### Defect formation energy and maximum shift of a host atom in a set of point defects in crystals that contain tungsten

Here we look at 9 point defects in crystals that contain tungsten. Their defect formation energy and maximum shift of a host atom were calculated with PET-MAD-S 1.6 in UPET and are given in the table.

| crystal | crystal structure | defect | defect formation energy (eV) | max. shift of a host atom (Å) |
|---|---|---|---|---|
| W3Mo2N5 | Cm | B interstitial, cell of 31 atoms | 3.1 | 0.8 |
| WSi2 | P6_222 | F interstitial, cell of 28 atoms | 2.7 | 0.5 |
| TiW | Cmmm | Ti vacancy, cell of 31 atoms | 2.9 | 0.2 |
| Rh3W | P6_3/mmc | N interstitial, +1% biaxial strain in the (0001) plane, cell of 25 atoms | 1.5 | 0.1 |
| W2C | P-31m | B interstitial, cell of 28 atoms | 0.9 | 0.1 |
| CuW | P4/mmm | H interstitial, cell of 33 atoms | 0.5 | 0.1 |
| Al5W | P6_322 | Al vacancy (site 2 of 3), cell of 35 atoms | 1.6 | 0.1 |
| TaWN2 | P-6m2 | Ta vacancy, cell of 35 atoms | -1.0 | 0.1 |
| NbWS4 | – | W-on-Nb antisite, sheet, cell of 36 atoms | 0.7 | 0.1 |

The defect formation energy spans from -1.0 eV for the Ta vacancy in TaWN2 to 3.1 eV for the B interstitial in W3Mo2N5. Crystals with a larger maximum shift of a host atom mostly have a higher defect formation energy as well. Not every pair fits. The F interstitial in WSi2 has a maximum shift of a host atom of 0.5 Å and the Ti vacancy in TiW one of 0.2 Å, so the maximum shift of a host atom of the F interstitial in WSi2 is larger, but the defect formation energy of the F interstitial in WSi2 is lower: 2.7 eV, compared with 2.9 eV for the Ti vacancy in TiW.

All defects are neutral, and their energies refer to atoms exchanged with the pure elements.